### Computed density and volume per atom for a set of elemental crystals

Using VASP 6.6.1 at the rSCAN level, we calculated the density and volume per atom of 7 elemental crystals. The results are tabulated below.

| crystal | structure | density (g/cm³) | volume per atom (Å³) |
|---|---|---|---|
| Ca | Pm-3m | 1.5 | 44.04 |
| Sb | I4/mmm | 7.3 | 27.78 |
| Sn | diamond | 5.5 | 35.53 |
| Re | fcc | 21.0 | 14.74 |
| Ge | Cmcm | 6.4 | 18.75 |
| Ge | Cmmm | 6.4 | 18.70 |
| Fe | bcc | 7.9 | 11.70 |

The volume per atom ranges from 11.70 Å³ for Fe to 44.04 Å³ for Ca. The density and the volume per atom broadly move in opposite directions: crystals with a higher density mostly show a smaller volume per atom. Compare Sb with Ge (Cmmm): the former has the higher density, at 7.3 g/cm³ against 6.4 g/cm³, but its volume per atom of 27.78 Å³ is larger than the 18.70 Å³ of Ge (Cmmm). Sb is the denser of the two even though it has the larger volume per atom. The reason is that its atoms are heavier on average, at 121.8 u against 72.6 u for Ge (Cmmm).